Below are the calculated maximum gap near the Fermi level, outward shift of the neighbours and maximum shift of a host atom of 8 point defects in crystals that contain niobium. All values come from PBE calculations in VASP.

```
crystal,crystal structure,defect,max. gap near the Fermi level (eV),mean outward shift of neighbours (Å),max. shift of a host atom (Å)
Lu2TaNbSi4O16,P-4m2,"O vacancy (site 1 of 4), cell of 23 atoms",1.12,-0.22,0.23
Y2TaNbO8,C2,"O vacancy (site 3 of 4), cell of 23 atoms",2.59,-0.14,0.26
NbVO5,Cm,"V-on-Nb antisite, cell of 28 atoms",1.42,-0.10,0.16
NbSbO5,Cc,"O vacancy (next to 1 Nb and 1 Sb), cell of 27 atoms",1.57,0.07,0.40
Na2NbSbO6,R3,"O vacancy (3-fold site), cell of 39 atoms",1.82,0.11,0.53
YNbO4,P2_1,"O vacancy (site 1 of 4), cell of 23 atoms",2.74,0.16,0.36
NbAlO4,Cmmm,"O vacancy (next to 1 Al and 2 Nb), +2% biaxial strain in the (001) plane, cell of 23 atoms",1.22,0.33,0.36
LiNbO3,R-3,"Nb vacancy, cell of 39 atoms",2.61,0.50,0.54
```

As a tendency, the outward shift of the neighbours is larger for the crystals with a larger maximum shift of a host atom. The tendency fails for the O vacancy in Na2NbSbO6 and the O vacancy in NbAlO4. Although the O vacancy in Na2NbSbO6 has the larger maximum shift of a host atom, 0.53 Å against 0.36 Å, its outward shift of the neighbours of 0.11 Å is smaller than the 0.33 Å of the O vacancy in NbAlO4.